Listed below are 9 crystals of two elements with their formation energy, mean nearest-neighbour distance, density and minimum direct gap, as obtained from LDA calculations in Quantum ESPRESSO 7.5.

```
crystal    structure  formation energy (eV/atom)  mean nearest-neighbour distance (Å)  density (g/cm³)  minimum direct gap (eV)
NaF      zinc blende                       -2.73                                2.159            2.251                    5.458
LiF         wurtzite                       -3.17                                1.817            2.335                    7.876
Si11Sn            C2                        0.04                                2.349            2.877                    0.498
SiGe        wurtzite                        0.03                                2.375            4.036                    0.428
GaP             R-3m                       -0.29                                2.268            4.267                    1.145
BaO         P6_3/mmc                       -2.78                                2.584            5.359                    2.013
RuSi     zinc blende                        0.37                                2.260            6.031                    0.476
In2Te3            Cc                       -0.24                                2.752            6.048                    0.339
Os2Ge3         P-4c2                       -0.10                                2.403           13.197                    0.834
```

Among the listed crystals, the density of Os2Ge3 is highest and that of NaF is lowest, with 13.197 g/cm³ and 2.251 g/cm³ respectively. A tendency is seen for the density to be higher where the mean nearest-neighbour distance is larger. An exception to this tendency is SiGe: its mean nearest-neighbour distance is larger than that of RuSi (2.375 Å against 2.260 Å), yet its density is lower (4.036 g/cm³ against 6.031 g/cm³). SiGe and Os2Ge3 have nearly the same mean nearest-neighbour distance (2.375 Å and 2.403 Å), but clearly different values of the density (4.036 g/cm³ and 13.197 g/cm³).